For 10 crystals that contain carbon, the mean nearest-neighbour distance and minimum direct gap were calculated in SIESTA with PBEsol. The results are tabulated here.

| crystal | structure | mean nearest-neighbour distance (Å) | minimum direct gap (eV) |
|---|---|---|---|
| CO2 | Fd-3m | 1.3750 | 4.4 |
| CO2 | R32 | 1.3942 | 6.2 |
| CO2 | P6_222 | 1.3954 | 6.2 |
| MgCO3 | R-3c | 1.4613 | 5.5 |
| NaSeCN | R3m | 1.7052 | 3.4 |
| VGaC2 | P6_3mc | 1.9082 | 0.8 |
| TiSiC2 | R3m | 1.9384 | 1.3 |
| GeC | zinc blende | 1.9906 | 3.8 |
| Al4SeCN2 | I-42m | 2.0067 | 0.4 |
| TiC | zinc blende | 2.0323 | 0.4 |

Where the mean nearest-neighbour distance is larger, the minimum direct gap is usually smaller. One case against the trend: for CO2 (P6_222) the mean nearest-neighbour distance is 1.3954 Å and the minimum direct gap is 6.2 eV, for CO2 (Fd-3m) the mean nearest-neighbour distance is 1.3750 Å and the minimum direct gap is 4.4 eV. The larger mean nearest-neighbour distance here comes with the larger minimum direct gap. GeC and VGaC2 also go against the tendency. The mean nearest-neighbour distance of GeC is larger (1.9906 Å vs. 1.9082 Å), but its minimum direct gap (3.8 eV) is larger than that of VGaC2 (0.8 eV). GeC (1.9906 Å) and Al4SeCN2 (2.0067 Å) match in mean nearest-neighbour distance. Their minimum direct gap differs: 3.8 eV for GeC, 0.4 eV for Al4SeCN2. Of all entries, TiC shows the largest mean nearest-neighbour distance (2.0323 Å) and CO2 (Fd-3m) the smallest mean nearest-neighbour distance (1.3750 Å).